## Density of states near the Fermi level and Fermi velocity of crystals that contain indium

Here are 6 crystals that contain indium with their density of states near the Fermi level and Fermi velocity. The values come from WC calculations run in GPAW. All structures come from an earlier relaxation with PBE. No calculation is behind the mean atomic mass. It is read off the formula.

| crystal | structure | DOS within 0.2 eV of the Fermi level (states/eV per atom) | mean Fermi velocity (×10⁵ m/s) | mean atomic mass (u) |
|---|---|---|---|---|
| GaInSbP | P3m1 | 0.2 | 3.5 | 84 |
| AlInSbAs | R3m | 0.5 | 7.7 | 85 |
| InNi2Sb | Immm | 0.6 | 4.8 | 88 |
| Mg2InAu | Pmm2 | 0.3 | 10.2 | 90 |
| GaInBi2 | P4/mmm | 0.6 | 9.4 | 151 |
| InAgAu2 | P-6m2 | 0.3 | 10.3 | 154 |

Mean atomic mass and Fermi velocity tend to move together here. The crystals with a higher mean atomic mass mostly show a higher Fermi velocity. Compare InNi2Sb and AlInSbAs: InNi2Sb has a mean atomic mass of 88 u and AlInSbAs one of 85 u, so InNi2Sb has the higher mean atomic mass. Its Fermi velocity is lower, though: 4.8 ×10⁵ m/s for InNi2Sb, 7.7 ×10⁵ m/s for AlInSbAs. Mean Fermi velocity: 5.3 ×10⁵ m/s for the 3 crystals that contain antimony, 10.0 ×10⁵ m/s for all others. A similar mean atomic mass doesn't mean a similar Fermi velocity. GaInSbP has 84 u and AlInSbAs has 85 u, but their Fermi velocity comes out at 3.5 ×10⁵ m/s and 7.7 ×10⁵ m/s. The Fermi velocity runs from 3.5 ×10⁵ m/s for GaInSbP up to 10.3 ×10⁵ m/s for InAgAu2.